# Sheets that contain selenium and their calculated mean nearest-neighbour distance and minimum direct gap

Listed below are 16 sheets that contain selenium together with their mean nearest-neighbour distance and minimum direct gap. These quantities were computed at the rev-vdW-DF2 level, and VASP 6.6.1 was used for all calculations.

\begin{tabular}{lrrr}
\hline
crystal & form & mean nearest-neighbour distance (Å) & minimum direct gap (eV) \\
\hline
W3MoSeS7 & single layer & 2.42 & 1.739 \\
MoSe2 & parallel, Se over Se & 2.54 & 1.488 \\
W2TeSe2S & single layer & 2.51 & 1.466 \\
Al8Te2Se3S3 & single layer & 2.44 & 1.371 \\
PtSn2Se5S & single layer & 2.58 & 1.115 \\
Sc2TeSe2 & single layer & 2.74 & 1.034 \\
WTeSe & parallel, Se over Te & 2.61 & 0.844 \\
Pd2TeSe3 & 2 layers & 2.49 & 0.827 \\
PtSe2 & 2 layers & 2.53 & 0.821 \\
AlGe2SbSe5 & single layer & 2.73 & 0.807 \\
HfPt3Te4Se4 & single layer & 2.61 & 0.522 \\
MgIn2Se4 & 2 layers & 2.60 & 0.469 \\
Pb4Te2SeS & single layer & 2.94 & 0.453 \\
Ge2Bi2Se5 & 2 layers & 2.85 & 0.424 \\
BiSb3Te2Se4 & 3 layers & 2.88 & 0.410 \\
HgPbSe2 & single layer & 2.73 & 0.366 \\
\hline
\end{tabular}

The smallest minimum direct gap is obtained for HgPbSe2, with 0.366 eV, and the largest for W3MoSeS7, with 1.739 eV. Crystals with a larger mean nearest-neighbour distance tend to have a smaller minimum direct gap. This tendency does not hold for Sc2TeSe2 and MgIn2Se4. Although Sc2TeSe2 has the larger mean nearest-neighbour distance of the two (2.74 Å against 2.60 Å), its minimum direct gap, 1.034 eV, is larger than that of MgIn2Se4, 0.469 eV. A mean minimum direct gap of 1.350 eV is obtained for the 3 crystals that contain tungsten, and one of 0.777 eV for the remaining crystals.